Effective electron mass, minimum optical phonon frequency, elastic constant C13 and bulk modulus for a set of crystals of space group I-4m2

Below are calculated values of effective electron mass, minimum optical phonon frequency, elastic constant C13 and bulk modulus for 10 crystals of space group I-4m2. The calculations used r2SCAN in the unnamed plane-wave code.

| crystal | electron mass (mₑ) | min. optical phonon at Γ (cm⁻¹) | C13 (GPa) | bulk modulus (GPa) |
|---|---|---|---|---|
| HfSi2SnO8 | 0.447 | 145.3 | 155 | 227.2 |
| LuNbSiGeO8 | 2.576 | 109.7 | 145 | 215.4 |
| Si4SnC5 | 0.295 | 145.2 | 127 | 206.2 |
| Li2ScInO4 | 0.434 | 133.7 | 80 | 113.9 |
| Li2LuInO4 | 0.386 | 84.0 | 77 | 101.7 |
| Si4Ge5Sn | 0.286 | 58.4 | 49 | 77.2 |
| Si2Ge3Sn | 0.217 | 69.7 | 47 | 72.7 |
| MgHg4S5 | 0.064 | 18.3 | 53 | 58.7 |
| Cd2HgSe2S | 0.059 | 22.9 | 48 | 53.9 |
| MgCd2Se2S | 0.168 | 49.9 | 47 | 53.5 |

- The minimum optical phonon frequency and the bulk modulus tend to rise together. Some crystals do not follow this.
- MgCd2Se2S has a higher minimum optical phonon frequency than MgHg4S5, at 49.9 cm⁻¹ against 18.3 cm⁻¹. Yet its bulk modulus is lower, at 53.5 GPa against 58.7 GPa.
- The minimum optical phonon frequency ranges from 18.3 cm⁻¹ for MgHg4S5 to 145.3 cm⁻¹ for HfSi2SnO8.
- The mean minimum optical phonon frequency is 30.4 cm⁻¹ for the 3 crystals that contain sulfur. It is 106.6 cm⁻¹ for the remaining ones.